# Table of films that contain sulfur with electron affinity, ionisation energy and band gap

The table lists electron affinity, ionisation energy and band gap for 7 films that contain sulfur. We compute all values with LDA in Quantum ESPRESSO 7.5. The structures come from an earlier relaxation with r2SCAN, a different method from the one used here.

| crystal | crystal structure | film | electron affinity (eV) | ionisation energy (eV) | band gap (eV) |
|---|---|---|---|---|---|
| Cd2TeS(11-20) | R3m | 8.7 Å | 4.5 | 5.7 | 1.26 |
| K2S(111) | antifluorite | 8.5 Å | 1.5 | 3.5 | 2.00 |
| LaSO(110) | Cmce | 10.7 Å | 2.2 | 3.9 | 1.73 |
| Mg3Se2S(11-20) | P3m1 | 8.3 Å | 3.7 | 6.4 | 2.73 |
| CaSO4(001) | Cmcm | 14.0 Å | 1.9 | 7.4 | 5.53 |
| Zn2BeS3(11-20) | P3m1 | 5.5 Å | 4.1 | 6.4 | 2.35 |
| ZnS(10-10) | wurtzite | 13.1 Å | 4.1 | 6.2 | 2.07 |

The table shows the band gap mostly following the ionisation energy: higher ionisation energy, larger band gap. Cd2TeS(11-20) and K2S(111) do not fit the tendency. With the higher ionisation energy (5.7 eV against 3.5 eV), Cd2TeS(11-20) still has the smaller band gap (1.26 eV against 2.00 eV). The band gap spans from 1.26 eV for Cd2TeS(11-20) to 5.53 eV for CaSO4(001).